Below are 8 point defects in crystals that contain indium. For each one the table gives the substitution energy and maximum gap near the Fermi level, as calculated with r2SCAN in VASP 6.6.1.

| crystal | crystal structure | defect | substitution energy (eV) | max. gap near the Fermi level (eV) |
|---|---|---|---|---|
| MgAlInSe4 | I-4 | Si-doped, cell of 56 atoms | 2.91 | 2.211 |
| Ga3InCu4O8 | P2/m | Hg-doped, cell of 32 atoms | 1.83 | 0.425 |
| Ga2InN3 | R3 | P-doped, cell of 24 atoms | 0.85 | 1.130 |
| Al5In2As4P3 | R3m | S-doped, cell of 42 atoms | 0.58 | 1.384 |
| InSb | zinc blende | Mg-doped, cell of 32 atoms | 0.00 | 0.202 |
| NbInO4 | P2/c | Ga-doped, cell of 24 atoms | -0.05 | 3.720 |
| In5AgSe4S4 | P-42m | Al-doped, cell of 28 atoms | -0.94 | 0.656 |
| InCd2AgS4 | I-42m | Al-doped, cell of 40 atoms | -1.33 | 1.231 |

The highest substitution energy in the table belongs to Si-doped MgAlInSe4 (2.91 eV). The lowest substitution energy belongs to Al-doped InCd2AgS4 (-1.33 eV). In this table, substitution energy and maximum gap near the Fermi level show no clear relation to each other.